Minimum direct gaps for a set of crystals of two elements

For 9 crystals of two elements, the table shows the minimum direct gaps. These were obtained from HSE06 calculations in the unnamed plane-wave code. These calculations start from structures relaxed with r2SCAN. The mean atomic mass is not a result of the calculations. It follows from the formula.

```
crystal           minimum direct gap (eV)  mean atomic mass (u)
Pb3O4 (Pbam)                         2.59                 97.94
ZnTe (R3m)                           2.27                 96.49
MgTe (NiAs type)                     2.74                 75.95
SiSn (P3m1)                          1.00                 73.40
InN (rock salt)                      1.83                 64.41
YP5 (P2_1/m)                         1.37                 40.63
Si7Sn (R3m)                          0.99                 39.41
SiO2 (rutile)                        7.66                 20.03
CN (Pnnm)                            6.07                 13.01
```

The mean atomic mass does not follow the minimum direct gap in any clear way in this table. SiSn and Si7Sn are close in minimum direct gap (1.00 eV, 0.99 eV). They differ clearly in mean atomic mass (73.40 u, 39.41 u).